Values of maximum shift of a host atom and outward shift of the neighbours across point defects in crystals that contain tungsten

The table below lists the maximum shift of a host atom and outward shift of the neighbours of 14 point defects in crystals that contain tungsten, all calculated with PBE in VASP 6.6.1.

```
crystal	crystal structure	defect	max. shift of a host atom (Å)	mean outward shift of neighbours (Å)
WMoSi4	Pmmn	Mo vacancy, cell of 23 atoms	0.068	-0.050
CrWMo2N4	P-3m1	N vacancy (next to 3 Cr and 3 Mo), cell of 31 atoms	0.073	0.033
WMoO6	P4mm	Mo-on-W antisite, cell of 32 atoms	0.018	-0.010
WMo2Se4S2	–	Mo vacancy (next to 4 S and 2 Se), sheet, cell of 26 atoms	0.105	0.022
TaWMo	P3m1	Mo-on-Ta antisite, cell of 27 atoms	0.036	-0.023
VWMo2Si8	I-4m2	Si vacancy (next to 2 Mo, 5 Si, 2 V and 1 W), cell of 23 atoms	0.101	-0.015
WC	WC type	W vacancy, +0.5% biaxial strain in the (0001) plane, cell of 35 atoms	0.117	0.103
TaNb2AlW4	P4/mmm	W-on-Al antisite, cell of 32 atoms	0.057	-0.042
Nb2WCN2	P3m1	Nb vacancy (next to 6 N), cell of 23 atoms	0.139	0.083
TaAl10W	P312	Al vacancy (site 1 of 5), cell of 35 atoms	0.060	-0.021
Al5CuWMo	P4/mmm	Cu-on-Al antisite (next to 8 Al and 4 W), cell of 32 atoms	0.056	-0.022
NbWB4	P-6m2	B vacancy (site 5 of 6), cell of 47 atoms	0.078	-0.078
W2SiGeO8	Pmmm	W vacancy (site 2 of 2), cell of 35 atoms	0.233	0.079
Ta2WMoN4	P-6m2	Mo vacancy, cell of 31 atoms	0.220	0.046
```

On the whole, the outward shift of the neighbours goes up as the maximum shift of a host atom goes up. Expect some exceptions. Take the B vacancy in NbWB4 (maximum shift of a host atom 0.078 Å, outward shift of the neighbours −0.078 Å) and the Mo-on-W antisite in WMoO6 (maximum shift of a host atom 0.018 Å, outward shift of the neighbours −0.010 Å). The first has the larger maximum shift of a host atom, but its outward shift of the neighbours is smaller, which goes against the trend.